Calculations with PET-OMAD-S+D3(BJ) in UPET yielded the energy above the bulk and mean nearest-neighbour distance of 7 single layers, which are listed below.

```
crystal	energy above the bulk (J/m²)	mean nearest-neighbour distance (Å)
NbAlBr2N2	0.537	2.1749
AgNO2	0.540	1.4577
Si3As2O9	0.620	1.6547
ScNbP2Br2	0.633	2.4848
ZrTiSeS5	0.642	2.3274
GeSnBi4Se8	0.655	2.7966
Bi2TeSe2	0.670	2.9068
```

In general, a larger mean nearest-neighbour distance is accompanied by a higher energy above the bulk. One departure from the trend involves NbAlBr2N2 and AgNO2: NbAlBr2N2 has the larger mean nearest-neighbour distance of the two (2.1749 Å versus 1.4577 Å) but the lower energy above the bulk (0.537 J/m² versus 0.540 J/m²). The largest mean nearest-neighbour distance in the table is that of Bi2TeSe2, at 2.9068 Å, whereas AgNO2, at 1.4577 Å, has the smallest.